Computed density and mean nearest-neighbour distance of selected crystals that contain iron

For this report I calculated the density and mean nearest-neighbour distance of 13 crystals that contain iron, using SevenNet-0 in SevenNet 0.13.0, and the results are gathered in the table below. Unlike the other columns, the mean atomic mass comes straight from the formula rather than from the calculations.

```
crystal       structure  density (g/cm³)  mean nearest-neighbour distance (Å)  mean atomic mass (u)
AlFe2O4            Imma            4.490                                 1.97                 28.95
LaFe2Si2         I4/mmm            6.252                                 2.47                 61.35
La4Al3FeO12       Im-3m            6.449                                 2.06                 44.22
FeSiGe             Ima2            6.463                                 2.40                 52.19
TiFe          CsCl type            6.669                                 2.56                 51.86
CaFe4Sb12          Im-3            7.370                                 2.61                101.45
Fe3Sn        Cu3Au type            8.571                                 2.70                 71.56
MnFePd             P3m1            9.457                                 2.50                 72.40
Fe2RuPb         Heusler           11.430                                 2.71                104.99
FePd2Pt           F-43m           13.056                                 2.68                115.94
CrFeAuPt           Pmm2           14.195                                 2.54                124.97
FePt2Ir         Heusler           18.105                                 2.67                159.56
FePt3            P4/mmm           18.202                                 2.74                160.27
```

The data suggest that the mean nearest-neighbour distance tends to increase with the density, even if not every crystal follows this. One exception concerns CrFeAuPt and Fe3Sn. The density is higher for CrFeAuPt (14.195 g/cm³) than for Fe3Sn (8.571 g/cm³), while the mean nearest-neighbour distance of CrFeAuPt, at 2.54 Å, is smaller than that of Fe3Sn, at 2.70 Å. The mean nearest-neighbour distance ranges from 1.97 Å for AlFe2O4 up to 2.74 Å for FePt3.